# Computed minimum direct gaps for crystals of four elements

The table covers 13 crystals of four elements. Their minimum direct gaps were obtained from calculations with HSE06 in VASP 6.6.1. All calculations start from structures previously relaxed with r2SCAN. Unlike the other columns, the mean atomic mass does not come from the calculations but from the formula.

| crystal | structure | mean atomic mass (u) | minimum direct gap (eV) |
|---|---|---|---|
| ScIn2BN4 | P3m1 | 43 | 1.7 |
| Y2CdP2Br2 | R3m | 73 | 1.3 |
| Si2GeSnO8 | Cmmm | 31 | 4.6 |
| ZrHfSi2O8 | Pm | 38 | 6.1 |
| AlCoBi2O6 | R3 | 60 | 3.2 |
| Sc2GeSnO7 | Cm | 36 | 5.5 |
| Al5GaSb3As3 | P3m1 | 66 | 0.7 |
| Zn4TeSeS2 | Cm | 67 | 2.0 |
| KAlSiO4 | P6_3 | 23 | 6.4 |
| Mg2ZnCdO4 | Pm | 36 | 2.7 |
| Ag2BiSbO4 | C2 | 76 | 2.1 |
| Sc2TaNbO8 | Pnc2 | 41 | 4.6 |
| BaCaZr2O6 | P4/mmm | 46 | 4.9 |

KAlSiO4 marks the upper end of the minimum direct gap range with 6.4 eV, and Al5GaSb3As3 the lower end with 0.7 eV. Across the table, the mean atomic mass largely falls as the minimum direct gap rises. BaCaZr2O6 and Mg2ZnCdO4 do not follow this: BaCaZr2O6 has the larger minimum direct gap (4.9 eV against 2.7 eV), but its mean atomic mass is higher (46 u against 36 u). A further exception: ZrHfSi2O8 has the larger minimum direct gap (6.1 eV against 4.6 eV for Si2GeSnO8), yet its mean atomic mass is higher (38 u against 31 u). The 9 crystals that contain oxygen have a mean minimum direct gap of 4.5 eV. For the others, the mean is 1.4 eV.